The table lists ionisation energy, minimum direct gap, surface energy and mean nearest-neighbour distance for 18 films with (11-20) faces, calculated with PBE in the unnamed code.

```json
[
  {"crystal": "InCuO2(11-20)", "crystal structure": "P6_3/mmc", "film": "5.0 Å", "ionisation energy (eV)": 4.7, "minimum direct gap (eV)": 0.288, "surface energy (J/m²)": 0.83, "mean nearest-neighbour distance (Å)": 1.898},
  {"crystal": "BP(11-20)", "crystal structure": "R-3m", "film": "8.1 Å", "ionisation energy (eV)": 5.4, "minimum direct gap (eV)": 0.470, "surface energy (J/m²)": 1.94, "mean nearest-neighbour distance (Å)": 1.818},
  {"crystal": "InTlP2(11-20)", "crystal structure": "R3m", "film": "10.7 Å", "ionisation energy (eV)": 5.1, "minimum direct gap (eV)": 0.532, "surface energy (J/m²)": 0.48, "mean nearest-neighbour distance (Å)": 2.580},
  {"crystal": "GaIn4Sb5(11-20)", "crystal structure": "R3m", "film": "9.3 Å", "ionisation energy (eV)": 4.6, "minimum direct gap (eV)": 0.719, "surface energy (J/m²)": 0.34, "mean nearest-neighbour distance (Å)": 2.806},
  {"crystal": "NaSnP(11-20)", "crystal structure": "P6_3mc", "film": "3.9 Å", "ionisation energy (eV)": 3.9, "minimum direct gap (eV)": 0.852, "surface energy (J/m²)": 0.44, "mean nearest-neighbour distance (Å)": 2.606},
  {"crystal": "GaInAsP(11-20)", "crystal structure": "R3m", "film": "12.4 Å", "ionisation energy (eV)": 5.1, "minimum direct gap (eV)": 0.946, "surface energy (J/m²)": 0.56, "mean nearest-neighbour distance (Å)": 2.444},
  {"crystal": "InB3Sb2P2(11-20)", "crystal structure": "R3m", "film": "3.7 Å", "ionisation energy (eV)": 5.0, "minimum direct gap (eV)": 1.234, "surface energy (J/m²)": 0.43, "mean nearest-neighbour distance (Å)": 2.080},
  {"crystal": "Ga4SbAsP2(11-20)", "crystal structure": "R3m", "film": "8.1 Å", "ionisation energy (eV)": 5.0, "minimum direct gap (eV)": 1.261, "surface energy (J/m²)": 0.49, "mean nearest-neighbour distance (Å)": 2.418},
  {"crystal": "CdTe(11-20)", "crystal structure": "wurtzite", "film": "14.0 Å", "ionisation energy (eV)": 5.3, "minimum direct gap (eV)": 1.292, "surface energy (J/m²)": 0.17, "mean nearest-neighbour distance (Å)": 2.823},
  {"crystal": "Al2Ga2Sb3As(11-20)", "crystal structure": "R3m", "film": "4.3 Å", "ionisation energy (eV)": 5.1, "minimum direct gap (eV)": 1.523, "surface energy (J/m²)": 0.39, "mean nearest-neighbour distance (Å)": 2.565},
  {"crystal": "AlInO3(11-20)", "crystal structure": "R3m", "film": "6.6 Å", "ionisation energy (eV)": 6.5, "minimum direct gap (eV)": 1.568, "surface energy (J/m²)": 1.13, "mean nearest-neighbour distance (Å)": 1.892},
  {"crystal": "Mg2Cd2TeSe3(11-20)", "crystal structure": "P3m1", "film": "11.0 Å", "ionisation energy (eV)": 5.8, "minimum direct gap (eV)": 1.716, "surface energy (J/m²)": 0.26, "mean nearest-neighbour distance (Å)": 2.616},
  {"crystal": "NaLaSeO(11-20)", "crystal structure": "R3m", "film": "6.0 Å", "ionisation energy (eV)": 4.3, "minimum direct gap (eV)": 1.769, "surface energy (J/m²)": 0.55, "mean nearest-neighbour distance (Å)": 2.466},
  {"crystal": "GaP(11-20)", "crystal structure": "wurtzite", "film": "11.6 Å", "ionisation energy (eV)": 5.4, "minimum direct gap (eV)": 1.795, "surface energy (J/m²)": 0.65, "mean nearest-neighbour distance (Å)": 2.354},
  {"crystal": "CuScO2(11-20)", "crystal structure": "P6_3/mmc", "film": "8.1 Å", "ionisation energy (eV)": 4.2, "minimum direct gap (eV)": 2.171, "surface energy (J/m²)": 0.99, "mean nearest-neighbour distance (Å)": 1.891},
  {"crystal": "LiCuS(11-20)", "crystal structure": "P6_3/mmc", "film": "3.9 Å", "ionisation energy (eV)": 4.2, "minimum direct gap (eV)": 2.365, "surface energy (J/m²)": 0.38, "mean nearest-neighbour distance (Å)": 2.202},
  {"crystal": "LaAgO2(11-20)", "crystal structure": "P6_3/mmc", "film": "7.7 Å", "ionisation energy (eV)": 4.3, "minimum direct gap (eV)": 2.453, "surface energy (J/m²)": 0.63, "mean nearest-neighbour distance (Å)": 2.103},
  {"crystal": "LiTaO3(11-20)", "crystal structure": "R3c", "film": "7.8 Å", "ionisation energy (eV)": 7.0, "minimum direct gap (eV)": 3.156, "surface energy (J/m²)": 1.25, "mean nearest-neighbour distance (Å)": 1.906}
]
```

The mean nearest-neighbour distance and the minimum direct gap show no clear relation in this table.